This table holds calculated maximum shift of a host atom and outward shift of the neighbours for 12 point defects in crystals that contain copper. The method was PET-MAD-S 1.6, and the program UPET.

```json
[
  {"crystal": "LiZr4CuS8", "crystal structure": "F-43m", "defect": "S vacancy (next to 1 Cu and 3 Zr), cell of 27 atoms", "max. shift of a host atom (Å)": 0.579, "mean outward shift of neighbours (Å)": 0.43},
  {"crystal": "Zr2CuSe4", "crystal structure": "spinel", "defect": "Cu-on-Se antisite, cell of 28 atoms", "max. shift of a host atom (Å)": 0.089, "mean outward shift of neighbours (Å)": 0.09},
  {"crystal": "Cu2HgSnSe4", "crystal structure": "I-42m", "defect": "Se-on-Sn antisite, cell of 32 atoms", "max. shift of a host atom (Å)": 0.091, "mean outward shift of neighbours (Å)": 0.03},
  {"crystal": "Ti2AlCu", "crystal structure": "Pmmm", "defect": "Cu vacancy, cell of 31 atoms", "max. shift of a host atom (Å)": 0.088, "mean outward shift of neighbours (Å)": 0.00},
  {"crystal": "TaAl6Cu2Mo2", "crystal structure": "Cm", "defect": "Al vacancy (next to 6 Al, 2 Cu, 3 Mo and 1 Ta), cell of 32 atoms", "max. shift of a host atom (Å)": 0.321, "mean outward shift of neighbours (Å)": -0.03},
  {"crystal": "Al6Cu2Ru", "crystal structure": "P-3m1", "defect": "Cu vacancy, cell of 35 atoms", "max. shift of a host atom (Å)": 0.609, "mean outward shift of neighbours (Å)": -0.03},
  {"crystal": "Al7Cu", "crystal structure": "P2/m", "defect": "Al vacancy (site 4 of 5), cell of 31 atoms", "max. shift of a host atom (Å)": 0.054, "mean outward shift of neighbours (Å)": -0.04},
  {"crystal": "LuCu5", "crystal structure": "F-43m", "defect": "Cu vacancy (6-fold site), cell of 23 atoms", "max. shift of a host atom (Å)": 0.062, "mean outward shift of neighbours (Å)": -0.05},
  {"crystal": "Al4CuRu", "crystal structure": "P4/mmm", "defect": "Al vacancy, cell of 23 atoms", "max. shift of a host atom (Å)": 0.254, "mean outward shift of neighbours (Å)": -0.06},
  {"crystal": "Al5Cu4Ir", "crystal structure": "P4/m", "defect": "Cu vacancy, cell of 29 atoms", "max. shift of a host atom (Å)": 0.102, "mean outward shift of neighbours (Å)": -0.08},
  {"crystal": "Cu2ZnSnSe4", "crystal structure": "I-4", "defect": "Cu-on-Sn antisite, cell of 32 atoms", "max. shift of a host atom (Å)": 0.174, "mean outward shift of neighbours (Å)": -0.17},
  {"crystal": "CuS", "crystal structure": "P6_3/mmc", "defect": "S vacancy (5-fold site), cell of 35 atoms", "max. shift of a host atom (Å)": 0.609, "mean outward shift of neighbours (Å)": -0.47}
]
```

The outward shift of the neighbours ranges from -0.47 Å for the S vacancy in CuS to 0.43 Å for the S vacancy in LiZr4CuS8. The maximum shift of a host atom does not follow the outward shift of the neighbours in any evident way here.